Calculated values of Poisson's ratio, Young's modulus and formation energy across crystals that contain oxygen

The table below lists the calculated Poisson's ratio, Young's modulus and formation energy of 13 crystals that contain oxygen. All values were obtained with PBEsol+D3(BJ) in SIESTA.

```
crystal     structure  Poisson's ratio  Young's modulus (GPa)  formation energy (eV/atom)
SrBiSbO6         P312           0.3079                 101.73                       -1.65
LuAl3O6            R3           0.2645                 285.34                       -3.36
BaSrAgSbO6        I-4           0.3513                 114.22                       -1.95
AlInO3            R3c           0.2510                 265.64                       -2.52
Sr6SnPbO2       Fm-3m           0.1799                 106.10                       -1.79
Ca8Bi4SO         Cmmm           0.2384                  79.87                       -1.57
MgO         rock salt           0.1657                 333.56                       -2.95
ZnSnO3            R32           0.3406                 165.45                       -1.65
NaLi3O2         Pn-3m           0.3445                  72.20                       -1.74
CdSnO3            R32           0.3518                 137.73                       -1.51
SiO2           rutile           0.2182                 508.41                       -2.88
Ca2MgO3         P-3m1           0.2188                 222.63                       -3.16
Ba2AgSbO6        I4/m           0.3573                 104.57                       -1.95
```

As a rule, though not without exceptions, a higher formation energy goes along with a lower Young's modulus in this set. The trend does not hold for ZnSnO3 and Ba2AgSbO6. Although the formation energy of ZnSnO3, -1.65 eV/atom, is higher than that of Ba2AgSbO6, -1.95 eV/atom, its Young's modulus is higher, at 165.45 GPa against 104.57 GPa.